**Density and volume per atom of elemental crystals**

The following table contains calculated density and volume per atom for 7 elemental crystals. All calculations used revPBE+D3(BJ) and were run in the unnamed plane-wave code.

```
crystal,structure,density (g/cm³),volume per atom (Å³)
Sb,bcc,7.935,25.5
Ge,Cmcm,6.645,18.1
Co,hcp,9.356,10.5
Cu,Cmcm,9.120,11.6
Ca,Pm-3m,1.674,39.8
K,bcc,0.915,71.0
Nb,bcc,9.027,17.1
```

The volume per atom ranges from 10.5 Å³ for Co to 71.0 Å³ for K. As a rule, though not in every case, the density is lower for crystals whose volume per atom is larger. The trend does not hold for Sb and Ge. The volume per atom is larger for Sb (25.5 Å³) than for Ge (18.1 Å³), but the density of Sb, 7.935 g/cm³, is higher than the 6.645 g/cm³ of Ge. That Sb is denser than Ge in spite of its larger volume per atom is explained by the heavier atoms of Sb: its mean atomic mass is 121.8 u, against 72.6 u. With density defined as mean atomic mass over volume per atom, this is sufficient to reverse the order.